**Crystals of space group Imm2: volume per atom, Young's modulus and bulk modulus**

Below are volume per atom, Young's modulus and bulk modulus of 8 crystals of space group Imm2, calculated with SevenNet-0 using SevenNet.

<table>
<tr><th>crystal</th><th>volume per atom (Å³)</th><th>Young's modulus (GPa)</th><th>bulk modulus (GPa)</th></tr>
<tr><td>AlGa2P2N</td><td>17.36</td><td>89.51</td><td>83.2</td></tr>
<tr><td>Al2Ga3Sb4As</td><td>28.73</td><td>49.02</td><td>47.2</td></tr>
<tr><td>AlGaTlSb3</td><td>33.12</td><td>35.72</td><td>43.4</td></tr>
<tr><td>Sr2Ca2Bi2O</td><td>30.16</td><td>33.29</td><td>28.3</td></tr>
<tr><td>Mg4Cd3O7</td><td>14.18</td><td>89.75</td><td>103.5</td></tr>
<tr><td>MgCo2O3</td><td>12.25</td><td>77.44</td><td>108.2</td></tr>
<tr><td>NbAlO4</td><td>17.24</td><td>80.99</td><td>120.4</td></tr>
<tr><td>GaIn2Sb3</td><td>34.32</td><td>35.15</td><td>37.3</td></tr>
</table>

A higher bulk modulus usually goes with a smaller volume per atom. AlGaTlSb3 breaks the pattern relative to Sr2Ca2Bi2O, with a higher bulk modulus (43.4 GPa vs 28.3 GPa) but a larger volume per atom (33.12 Å³ vs 30.16 Å³). For the 3 entries that contain antimony, the volume per atom averages 32.06 Å³. The remaining ones average 18.24 Å³. The volume per atom ranges from 12.25 Å³ for MgCo2O3 to 34.32 Å³ for GaIn2Sb3.